Each row gives substitution energy and distance to the site's neighbours for one of 9 molybdenum-doped crystals that contain silicon. The numbers were calculated with PBE, using VASP.

| crystal | crystal structure | defect | substitution energy (eV) | mean distance to neighbours (Å) |
|---|---|---|---|---|
| TiVSi4 | P2_1/m | Mo-doped, cell of 24 atoms | 0.477 | 2.666 |
| TiSi2 | Fddd | Mo-doped, cell of 36 atoms | 0.166 | 2.681 |
| TiCoNiSi3 | R3m | Mo-doped, −1% biaxial strain in the (0001) plane, cell of 24 atoms | 0.589 | 2.597 |
| TiTaSi4 | F222 | Mo-doped, cell of 36 atoms | 0.763 | 2.857 |
| ZrFePdSi2 | I-4m2 | Mo-doped, cell of 25 atoms | 2.944 | 3.035 |
| TiNbSi2 | Immm | Mo-doped, cell of 32 atoms | 0.418 | 2.782 |
| TiTa2WSi4 | Pmm2 | Mo-doped, cell of 32 atoms | -0.061 | 2.781 |
| WSi2 | I4/mmm | Mo-doped, cell of 27 atoms | -0.480 | 2.626 |
| TiSiN2 | R-3m | Mo-doped, cell of 28 atoms | 2.326 | 2.247 |

The largest distance to the site's neighbours in the table belongs to Mo-doped ZrFePdSi2, at 3.035 Å. The smallest belongs to Mo-doped TiSiN2, at 2.247 Å. In these crystals, distance to the site's neighbours and substitution energy do not appear to be related in any clear way. All defects here carry no charge. The energies assume atoms are exchanged with the pure elements.